# Outward shift of the neighbours, maximum shift of a host atom and defect formation energy of silicon vacancies in crystals that contain oxygen

Calculations with SevenNet-l3i5 in SevenNet 0.13.0 gave the outward shift of the neighbours, maximum shift of a host atom and defect formation energy listed here for 13 silicon vacancies in crystals that contain oxygen.

| crystal | crystal structure | defect | mean outward shift of neighbours (Å) | max. shift of a host atom (Å) | defect formation energy (eV) |
|---|---|---|---|---|---|
| TiSiN2O | Cc | Si vacancy, cell of 29 atoms | 0.383 | 1.27 | 9.243 |
| MgZnSiO4 | I2_12_12_1 | Si vacancy, cell of 27 atoms | 0.221 | 0.62 | 14.220 |
| YTaSi2O8 | I-4m2 | Si vacancy (site 2 of 2), cell of 35 atoms | −0.264 | 0.57 | 11.388 |
| SiGeO4 | P2_1 | Si vacancy, cell of 23 atoms | −0.187 | 0.48 | 15.246 |
| SnSiO4 | Cmmm | Si vacancy, +2% biaxial strain in the (001) plane, cell of 23 atoms | 0.247 | 0.42 | 12.864 |
| SiO2 | P3_121 | Si vacancy, cell of 26 atoms | −0.071 | 0.36 | 7.348 |
| LiSiBO4 | I-4 | Si vacancy, cell of 34 atoms | 0.283 | 0.31 | 14.399 |
| In2Si2O7 | C2/m | Si vacancy, cell of 32 atoms | 0.018 | 0.28 | 14.719 |
| TiSiO4 | F-43m | Si vacancy, cell of 23 atoms | −0.212 | 0.21 | 15.442 |
| Si3GeO8 | P2/m | Si vacancy (site 2 of 2), cell of 47 atoms | 0.156 | 0.18 | 13.892 |
| Zn2SiO4 | I-42d | Si vacancy, cell of 27 atoms | 0.138 | 0.17 | 14.214 |
| ZrHfSi2O8 | I-4 | Si vacancy (site 1 of 2), cell of 23 atoms | 0.154 | 0.16 | 13.727 |
| Si3SnO8 | Cmmm | Si vacancy (site 2 of 2), cell of 23 atoms | 0.128 | 0.15 | 12.803 |

Sorting the crystals by defect formation energy reveals no clear pattern in the maximum shift of a host atom. The Si vacancy in MgZnSiO4 and the Si vacancy in Zn2SiO4 have nearly the same defect formation energy, 14.220 eV and 14.214 eV, but clearly different maximum shifts of a host atom, 0.62 Å and 0.17 Å. The Si vacancy in TiSiN2O has the largest maximum shift of a host atom, 1.27 Å, while the Si vacancy in Si3SnO8 has the smallest, 0.15 Å.

All defects are neutral. Their energies refer to atoms exchanged with the pure elements.